Calculated mean nearest-neighbour distance, elastic constant C11 and Young's modulus for crystals of space group Pm-3m

The table below lists mean nearest-neighbour distance, elastic constant C11 and Young's modulus for 12 crystals of space group Pm-3m. All values are calculated, using PBE in SIESTA.

```
crystal  mean nearest-neighbour distance (Å)  C11 (GPa)  Young's modulus (GPa)
Fe3SnC                                2.0755     436.28                  313.4
Sc3GaC                                2.4281     229.48                  202.2
Sc3AlC                                2.4448     218.40                  197.2
Sc3SnC                                2.4575     220.63                  194.1
Sc3InC                                2.4691     210.72                  192.2
Sc3TlC                                2.4695     213.20                  194.4
Na3AuO                                2.4992      73.80                   58.9
Mg3GaP                                2.6550      83.76                   49.4
Sc3GeSn                               2.7210     178.59                   96.2
La3AlN                                2.7747     133.09                  108.0
La3AlC                                2.8327     105.11                   88.7
BaCd3S4                               2.9093     101.86                   67.2
```

Of all these crystals, BaCd3S4 has the largest mean nearest-neighbour distance and Fe3SnC the smallest. The values are 2.9093 Å and 2.0755 Å. Elastic constant C11 and mean nearest-neighbour distance tend to go opposite ways. Where the elastic constant C11 is higher, the mean nearest-neighbour distance is usually smaller. The trend breaks for La3AlN and Na3AuO. Their elastic constants C11 are 133.09 GPa and 73.80 GPa, their mean nearest-neighbour distances 2.7747 Å and 2.4992 Å. So La3AlN has the higher elastic constant C11 but a larger mean nearest-neighbour distance. The series Sc3AlC 2.4448 Å, Sc3GaC 2.4281 Å, Sc3InC 2.4691 Å, Sc3TlC 2.4695 Å changes just one element, down a group. Here the mean nearest-neighbour distance neither rises nor falls steadily.